# Sheets that contain tin: minimum direct gap and electron affinity

Each row gives one of 6 sheets that contain tin, with the minimum direct gap and electron affinity calculated with rVV10 in Quantum ESPRESSO.

| crystal | form | minimum direct gap (eV) | electron affinity (eV) |
|---|---|---|---|
| SnSb2Te4 | 2 layers | 0.36 | 4.55 |
| GeSnBi4Te8 | 2 layers | 0.55 | 4.58 |
| GeSnBi4S8 | 2 layers | 0.66 | 5.45 |
| SnS | 3 layers | 1.38 | 3.59 |
| Ge3SnI8 | single layer | 2.36 | 4.02 |
| SnO | 2 layers | 2.45 | 3.25 |

As a rule, the minimum direct gap is smaller where the electron affinity is larger, with some exceptions. GeSnBi4S8 runs against this: its electron affinity is larger than that of SnSb2Te4 (5.45 eV against 4.55 eV), yet its minimum direct gap is larger (0.66 eV against 0.36 eV).